Computed extinction coefficient at 589 nm, refractive index at 589 nm and lattice parameter c, crystals of space group P-4m2

Entries: 8 crystals of space group P-4m2. Columns: extinction coefficient at 589 nm, refractive index at 589 nm and lattice parameter c, as calculated with r2SCAN in VASP 6.6.1. The mean atomic mass follows directly from the formula and is not a calculated value.

| crystal | extinction coefficient at 589 nm | refractive index at 589 nm | mean atomic mass (u) | c (Å) |
|---|---|---|---|---|
| YCuS2 | 0.09 | 3.164 | 54.1 | 5.2378 |
| ScCuS2 | 0.12 | 3.772 | 43.2 | 5.3039 |
| TlCuS2 | 1.30 | 2.409 | 83.0 | 5.5980 |
| InCuSe2 | 0.93 | 2.857 | 84.1 | 5.7776 |
| CdSiP2 | 0.18 | 3.438 | 50.6 | 5.9481 |
| CdGeP2 | 0.66 | 3.318 | 61.7 | 5.9557 |
| CdPbP2 | 1.24 | 3.090 | 95.4 | 6.0095 |
| CdSnP2 | 0.79 | 3.339 | 73.3 | 6.0159 |

Crystals with a higher refractive index at 589 nm mostly have a lower mean atomic mass. The comparison between CdPbP2 and TlCuS2 breaks the pattern. The refractive index at 589 nm is 3.090 for CdPbP2 and 2.409 for TlCuS2, but the mean atomic mass of CdPbP2, 95.4 u, is higher than the 83.0 u found for TlCuS2.

ScCuS2 has the highest refractive index at 589 nm (3.772), TlCuS2 the lowest (2.409). Going down the group in CdSiP2 3.438, CdGeP2 3.318, CdSnP2 3.339, CdPbP2 3.090, the refractive index at 589 nm does not move in one direction throughout.